## Crystals that contain nickel: net spin moments per atom

I ran OFR2 calculations in VASP on 7 crystals that contain nickel, and the table below collects their net spin moments per atom. All calculations start from structures relaxed with r2SCAN. Unlike the other columns, the mean atomic mass follows from the formula alone.

| crystal | net moment per atom (μB) | mean atomic mass (u) |
|---|---|---|
| Co2Ni5Pt (I4/mmm) | 0.9 | 75.8 |
| Co5Ni4 (I4/mmm) | 1.2 | 58.8 |
| CoNiPt2 (P4/mmm) | 0.9 | 126.9 |
| FeNi3 (Cu3Au type) | 1.2 | 58.0 |
| FeCo4Ni4 (I4/mmm) | 1.3 | 58.5 |
| Co2NiPt5 (I4/mmm) | 0.8 | 144.0 |
| Ni4Ir5 (I4/mmm) | 0.4 | 132.9 |

I see a tendency for a higher mean atomic mass to go with a smaller net spin moment per atom. It is not without exceptions. Compare FeCo4Ni4 with FeNi3: FeCo4Ni4 has the higher mean atomic mass (58.5 u versus 58.0 u), but a net spin moment per atom (1.3 μB) that is larger than that of FeNi3 (1.2 μB). FeCo4Ni4 has the largest net spin moment per atom here (1.3 μB), while Ni4Ir5 has the smallest (0.4 μB).